## Computed minimum direct gap and maximum zone-centre phonon frequency without LO shift of crystals of three elements

Calculations with MS2 in VASP give the minimum direct gap and maximum zone-centre phonon frequency without LO shift of 15 crystals of three elements. The table collects the results.

| crystal | structure | minimum direct gap (eV) | max. phonon at Γ, no LO shift (cm⁻¹) |
|---|---|---|---|
| ZrHfO4 | P-4m2 | 4.69 | 660.5 |
| LaLuO3 | R-3c | 4.18 | 652.8 |
| KTlBr2 | P-3m1 | 3.58 | 128.5 |
| Ag4Br3Cl | Pm-3m | 3.10 | 139.7 |
| Li2HfN2 | P-3m1 | 2.88 | 657.7 |
| HfSnO4 | Cmmm | 2.73 | 779.5 |
| Li2ZrN2 | P-3m1 | 2.65 | 636.2 |
| Bi2SeO2 | I4/mmm | 1.57 | 437.3 |
| Cs2PtC2 | P-3m1 | 1.31 | 1834.1 |
| GeSnO4 | Cmmm | 1.30 | 800.5 |
| Rb2PtC2 | P-3m1 | 1.10 | 1829.3 |
| ScInN2 | P4/mmm | 1.03 | 524.8 |
| Ga2SbP | P-4m2 | 0.41 | 363.9 |
| MgGeN2 | P3m1 | 0.33 | 816.5 |
| SnPbTe2 | R-3m | 0.24 | 110.4 |

For these crystals, the maximum zone-centre phonon frequency without LO shift and the minimum direct gap appear to be unrelated.